Calculated ionisation energy, band gap and surface energy of films with (11-20) faces

Below are PBE values of ionisation energy, band gap and surface energy for 10 films with (11-20) faces, all calculated with VASP.

```
crystal           crystal structure    film  ionisation energy (eV)  band gap (eV)  surface energy (J/m²)
LiGaSe2(11-20)                  R3m  16.2 Å                     5.5            0.7                   0.18
CsRbH2(11-20)                  R-3m   6.6 Å                     3.0            1.8                   0.23
CdHgS2(11-20)                   R3m   8.4 Å                     5.8            1.1                   0.24
Cd4SeS3(11-20)                 P3m1   6.4 Å                     6.0            1.9                   0.31
Ge3C(11-20)                    P3m1   7.3 Å                     4.5            0.2                   0.32
InAs(11-20)                wurtzite   4.4 Å                     5.3            1.8                   0.34
Ga4InAs5(11-20)                 R3m   6.2 Å                     5.0            0.4                   0.54
Ga2O3(11-20)                    R-3  10.2 Å                     7.6            2.0                   0.89
La2ScAlO6(11-20)                R-3   8.4 Å                     5.8            3.7                   0.99
SiC3(11-20)                     R3m   4.3 Å                     4.7            0.5                   1.62
```

Crystals with a higher ionisation energy tend to have a larger band gap as well. Compared with CsRbH2(11-20), Ga4InAs5(11-20) has a higher ionisation energy (5.0 eV versus 3.0 eV) and yet a smaller band gap (0.4 eV versus 1.8 eV).